## Comparing point defects in crystals that contain nitrogen by maximum shift of a host atom, density of states near the Fermi level and outward shift of the neighbours

The table below lists the maximum shift of a host atom, density of states near the Fermi level and outward shift of the neighbours of 9 point defects in crystals that contain nitrogen, all calculated with LDA in the unnamed code.

\begin{tabular}{lrrrrr}
\hline
crystal & crystal structure & defect & max. shift of a host atom (Å) & DOS within 0.4 eV of the Fermi level (states/eV per atom) & mean outward shift of neighbours (Å) \\
\hline
Ti2NbN3 & C2/m & Ti vacancy (site 1 of 2), cell of 23 atoms & 0.108 & 0.374 & 0.1 \\
TaNbN2 & Imm2 & Ta vacancy, cell of 31 atoms & 0.141 & 0.222 & 0.1 \\
Al2Ga4PN5 & P3m1 & Al vacancy (next to 1 N), cell of 35 atoms & 0.686 & 0.057 & 0.1 \\
Zr3HfTiN5 & R3m & N vacancy (site 1 of 5), cell of 39 atoms & 0.038 & 0.335 & 0.0 \\
MoN & P6\_3/mmc & Mo vacancy (site 1 of 2), cell of 31 atoms & 0.162 & 0.377 & 0.0 \\
Ti2InN & P6\_3/mmc & Ti vacancy, cell of 31 atoms & 0.085 & 0.451 & 0.1 \\
WMoN2 & P3m1 & Mo vacancy (site 1 of 2), cell of 31 atoms & 0.164 & 0.344 & 0.0 \\
Ta2W2CN3 & Cmm2 & W-on-Ta antisite, cell of 32 atoms & 0.022 & 0.275 & 0.0 \\
Nb2CN & R-3m & Nb vacancy, cell of 27 atoms & 0.143 & 0.336 & 0.0 \\
\hline
\end{tabular}

In this table, the density of states near the Fermi level does not rise or fall in any consistent way with the maximum shift of a host atom. Among the 3 crystals that contain titanium, the mean density of states near the Fermi level comes to 0.387 states/eV per atom, whereas the other crystals average 0.269 states/eV per atom. The Ti vacancy in Ti2InN has the highest density of states near the Fermi level in the table, 0.451 states/eV per atom, and the Al vacancy in Al2Ga4PN5 the lowest density of states near the Fermi level, 0.057 states/eV per atom.